Computed band gaps for crystals that contain cadmium

The following table summarizes the band gaps of 15 crystals that contain cadmium, as calculated with GPAW 26.7.0 at the HSE06@PBE level. Prior to these calculations, all structures were relaxed at the r2SCAN level. The mean atomic mass is included for reference and is derived from the chemical formula rather than from the calculations.

| crystal | structure | mean atomic mass (u) | band gap (eV) |
|---|---|---|---|
| CdPb3Te2S2 | R-3m | 131.7 | 1.01 |
| CdPbSeS | P3m1 | 107.7 | 1.03 |
| CdHg5Te6 | P1 | 156.7 | 1.04 |
| Zn2Cd3HgTe6 | Cm | 119.5 | 1.12 |
| CdPbTeSe | R3m | 131.5 | 1.23 |
| CdPbTe2 | P3m1 | 143.7 | 1.23 |
| Zn2CdO3 | P3m1 | 48.5 | 1.44 |
| MgZnCd4Te6 | Cm | 108.7 | 1.64 |
| Zn2CdO3 | I-4m2 | 48.5 | 1.72 |
| MgZnCd2Se4 | Amm2 | 78.8 | 1.90 |
| Zn3CdO4 | Pm | 46.6 | 1.93 |
| MgZn2CdO4 | P3m1 | 41.4 | 1.97 |
| KCdGeO3F | P-6m2 | 41.6 | 2.53 |
| Mg7CdO8 | P3m1 | 25.7 | 2.64 |
| CdF2 | P6_222 | 50.1 | 5.77 |

A tendency for the band gap to be smaller in crystals whose mean atomic mass is higher can be seen in the table. Contrary to this tendency, CdPbTe2 has a higher mean atomic mass than CdPbSeS (143.7 u against 107.7 u), while its band gap is larger (1.23 eV against 1.03 eV).